The table lists the calculated volume per atom, c-axis Drude plasma energy and Debye temperature of 15 crystals that contain niobium, obtained with PBEsol in VASP 6.6.1. Mean atomic masses are taken from the formulas, not from the calculations.

```
crystal   structure  mean atomic mass (u)  volume per atom (Å³)  c-axis Drude plasma energy (eV)  elastic Debye temperature (K)
NbVCO          P3m1                 42.96                 9.869                             2.72                         655.85
NbAl3Ni2     P4/mmm                 48.54                13.226                             4.93                         523.63
NbAl2        P6/mmm                 48.96                16.015                             5.02                         464.94
TiTaNbC3       I4mm                 59.63                10.666                             6.50                         727.58
ZrNbN          P3m1                 66.05                14.559                             3.15                         491.85
NbV          P4/mmm                 71.92                15.266                             6.25                         246.97
HfNbC2       P4/mmm                 73.85                11.556                             6.49                         642.97
NbAl2Ru3      P-3m1                 75.01                13.975                             3.48                         497.07
NbAlRh2      P4/mmm                 81.43                14.222                             6.58                         476.33
NbCoRu2      P4/mmm                 88.49                13.397                             6.63                         489.26
HfNbSi         P3m1                 99.83                18.470                             3.59                         273.75
Ta3NbN2        P3m1                110.63                13.272                             6.47                         427.22
TaNbMo2      P4/mmm                116.44                16.300                             8.12                         363.68
NbIrRu2      P4/mmm                121.82                14.380                             7.49                         470.07
Ta2Nb3         R-3m                128.12                17.545                             7.13                         270.57
```

Among these crystals, TaNbMo2 has the highest c-axis Drude plasma energy, at 8.12 eV, and NbVCO the lowest c-axis Drude plasma energy, at 2.72 eV. Where the c-axis Drude plasma energy is higher, the mean atomic mass is mostly higher as well. Against this tendency, TiTaNbC3 has a higher c-axis Drude plasma energy than HfNbSi (6.50 eV and 3.59 eV) and still a lower mean atomic mass (59.63 u and 99.83 u). With almost equal c-axis Drude plasma energy (6.49 eV vs. 6.47 eV), HfNbC2 and Ta3NbN2 still differ clearly in mean atomic mass (73.85 u vs. 110.63 u).